### Calculated minimum optical phonon frequency, maximum zone-centre phonon frequency without LO shift and volume per atom of crystals of space group I-4m2

Listed below are 18 crystals of space group I-4m2 together with their minimum optical phonon frequency, maximum zone-centre phonon frequency without LO shift and volume per atom. These values were obtained from calculations with PET-OMat-S performed in UPET 0.3.1.

```
crystal,min. optical phonon at Γ (cm⁻¹),"max. phonon at Γ, no LO shift (cm⁻¹)",volume per atom (Å³)
GeBi2Te2Se2,-121.05,139.92,31.61
InGeBiSe4,-111.74,143.04,26.72
Bi2AsSeCl,-81.25,205.73,28.46
AlCuAg2,102.31,215.22,15.54
Ba2TiMnSb4,-83.14,231.26,30.96
GeAs2Te2S2,-223.45,234.94,23.96
Cd2HgSe2S,27.07,235.07,28.91
Zn2PbSeS2,39.80,276.22,26.00
CaGaCuP2,92.81,288.98,18.28
Ge2Pb3C,30.12,386.19,28.34
Al2TlP3,65.68,411.13,23.02
AlGa2P3,96.33,436.70,20.87
MgTa2PbN4,-146.72,503.42,12.06
Ti2Ru2CN,41.31,600.37,11.87
YSc2AlN4,-211.12,614.92,11.82
HfVO4,-132.12,655.14,12.81
TaGaCu4O8,84.63,832.25,12.14
Er2H2C,101.58,1488.58,20.97
```

In most cases, a larger volume per atom was accompanied by a lower maximum zone-centre phonon frequency without LO shift. An exception to this tendency was Ge2Pb3C: its volume per atom was larger than that of AlCuAg2 (28.34 Å³ against 15.54 Å³), yet its maximum zone-centre phonon frequency without LO shift was higher (386.19 cm⁻¹ against 215.22 cm⁻¹).

For AlGa2P3 and Er2H2C, the volume per atom nearly coincided (20.87 Å³ against 20.97 Å³), but the maximum zone-centre phonon frequency without LO shift did not (436.70 cm⁻¹ against 1488.58 cm⁻¹). Among the crystals in the table, 3 contain nitrogen. Their mean volume per atom was 11.92 Å³, while that of the others was 23.24 Å³. As was conventional, the table reported imaginary phonon frequencies as negative values. A structure with such a frequency was not stable in the form in which it was computed.